Table of distance to the site's neighbours and maximum gap near the Fermi level for zinc-doped crystals that contain phosphorus

All values in the table were calculated with PBE using VASP 6.6.1. They cover the distance to the site's neighbours and maximum gap near the Fermi level of 13 zinc-doped crystals that contain phosphorus.

| crystal | crystal structure | defect | mean distance to neighbours (Å) | max. gap near the Fermi level (eV) |
|---|---|---|---|---|
| Al2AsP | P3m1 | Zn-doped, cell of 36 atoms | 2.4404 | 1.615 |
| AlP | zinc blende | Zn-doped, cell of 32 atoms | 2.3861 | 1.581 |
| AlGa2P3 | P3m1 | Zn-doped, cell of 24 atoms | 2.3773 | 1.527 |
| Al3GaAs3P | R3m | Zn-doped, cell of 32 atoms | 2.4325 | 1.286 |
| Al5In2P7 | R3m | Zn-doped, cell of 42 atoms | 2.4176 | 1.264 |
| Al5As4P | R3m | Zn-doped, cell of 30 atoms | 2.4698 | 1.185 |
| Al3Ga3AsP5 | Cm | Zn-doped, cell of 24 atoms | 2.4089 | 1.181 |
| AlGaIn2P4 | R3m | Zn-doped, cell of 32 atoms | 2.4184 | 0.759 |
| AlGa5As5P | Pm | Zn-doped, cell of 24 atoms | 2.4531 | 0.498 |
| Ga3As2P | P3m1 | Zn-doped, cell of 24 atoms | 2.4305 | 0.454 |
| Al3In3As5P | P3m1 | Zn-doped, cell of 36 atoms | 2.5080 | 0.388 |
| InBP2 | P-4m2 | Zn-doped, cell of 32 atoms | 2.3688 | 0.378 |
| AlGa5As2P4 | P3m1 | Zn-doped, cell of 36 atoms | 2.4202 | 0.322 |

The maximum gap near the Fermi level ranges from 0.322 eV for Zn-doped AlGa5As2P4 to 1.615 eV for Zn-doped Al2AsP. Sorting by maximum gap near the Fermi level leaves the distance to the site's neighbours without a recognizable pattern.